# Crystals that contain gallium: minimum direct gaps

Listed are 18 crystals that contain gallium together with their minimum direct gaps. The numbers come from calculations with r2SCAN+D3(BJ), run in GPAW. Structures were relaxed with r2SCAN first, and the properties were then calculated on those fixed structures with a different method. The mean atomic mass is not a calculated result. It follows directly from the chemical formula.

```
crystal     structure  minimum direct gap (eV)  mean atomic mass (u)
Al5Ga3N8           P1                      4.0                 28.51
Al5Ga3N8           Pm                      3.9                 28.51
AlGa2N3          Immm                      2.0                 34.74
Ga2O3            R-3c                      3.7                 37.49
GaCuO2           R-3m                      2.1                 41.32
GaN          P4_2/mnm                      2.5                 41.87
GaN         rock salt                      3.3                 41.87
GaN          wurtzite                      2.5                 41.87
Al2GaAsP2       I-4m2                      2.1                 43.43
Ga6AsP5            Cm                      1.9                 54.01
GaInS3       P6_3/mmc                      0.3                 56.14
AlGa2As2P        Imm2                      1.7                 57.87
Ga2AsP          P-4m2                      1.6                 61.34
AlGa2As3         P3m1                      1.3                 65.20
Ga3AlAs4         P3m1                      1.1                 66.98
GaCuSe2         I-42d                      0.6                 72.80
AlGa2SbAs2      I-4m2                      0.7                 73.01
Ga2Te3           Imm2                      0.8                104.45
```

- At 4.0 eV, Al5Ga3N8 (P1) tops the table in minimum direct gap, while GaInS3 sits at the bottom with 0.3 eV.
- By and large, the minimum direct gap and the mean atomic mass move in opposite directions here: where the minimum direct gap is larger, the mean atomic mass is usually lower.
- The trend does not hold for GaN (rock salt) compared with AlGa2N3. Although GaN (rock salt) has the larger minimum direct gap, 3.3 eV against 2.0 eV, its mean atomic mass of 41.87 u is higher than the 34.74 u of AlGa2N3.
- Likewise, Ga3AlAs4 has a larger minimum direct gap than GaInS3 (1.1 eV and 0.3 eV), while its mean atomic mass of 66.98 u is higher than the 56.14 u found for GaInS3.
- Among these crystals, 6 contain nitrogen. Their mean minimum direct gap is 3.0 eV, while the rest have a mean minimum direct gap of 1.5 eV.